### Work function and density of states near the Fermi level for a set of films with (11-20) faces

The table lists work function and density of states near the Fermi level for 7 films with (11-20) faces, calculated with AM05 in SIESTA. Structures used here come from an earlier relaxation with r2SCAN.

| crystal | crystal structure | film | work function (eV) | DOS within 0.2 eV of the Fermi level (states/eV per atom) |
|---|---|---|---|---|
| ScCu2N2Cl(11-20) | P-6m2 | 9.5 Å | 4.492 | 0.72 |
| Al3CuPt(11-20) | P3m1 | 8.4 Å | 4.459 | 0.28 |
| Nb2CS(11-20) | P6_3/mmc | 8.2 Å | 3.893 | 0.52 |
| TaAlSiC(11-20) | R3m | 9.1 Å | 3.834 | 0.33 |
| Ti2GaC(11-20) | P6_3/mmc | 4.6 Å | 3.237 | 0.77 |
| HfMoN2(11-20) | P-6m2 | 3.6 Å | 2.792 | 0.69 |
| Ba2N(11-20) | R-3m | 9.8 Å | 0.407 | 0.38 |

Of all entries, Ti2GaC(11-20) shows the highest density of states near the Fermi level (0.77 states/eV per atom) and Al3CuPt(11-20) the lowest (0.28 states/eV per atom). Sorting the entries by work function does not produce any clear trend in density of states near the Fermi level. With almost equal work function values, 4.492 eV for ScCu2N2Cl(11-20) and 4.459 eV for Al3CuPt(11-20), the two differ clearly in density of states near the Fermi level: 0.72 states/eV per atom against 0.28 states/eV per atom.